### Elastic constant C13 and elastic constant C12 across crystals of space group P4/mmm, computed values

The table below lists the elastic constant C13 and elastic constant C12 of 12 crystals of space group P4/mmm, all calculated with PET-OMat-S in UPET 0.3.1.

```
crystal    C13 (GPa)  C12 (GPa)
TiAlRh2          158        197
Pt4SiGe          137        193
Mn2ZnNi          127        126
Cd2Cu2N           48        114
TiMnPb2O6        105        108
Mn4FeNi5         156         93
K2TiMoO6          70         77
TiAl2W           101         73
YIn7N8           114         57
Mg6CuAu           47         44
BaGa4Cu3          45         28
Hg2Pd             54         24
```

Most crystals with a higher elastic constant C12 also show a higher elastic constant C13, but this holds as a tendency rather than a rule. Compare Cd2Cu2N with YIn7N8. Although Cd2Cu2N has a higher elastic constant C12 (114 GPa versus 57 GPa), its elastic constant C13 is lower (48 GPa versus 114 GPa). TiAlRh2 has the highest elastic constant C12 in the table, at 197 GPa, and Hg2Pd has the lowest elastic constant C12, at 24 GPa.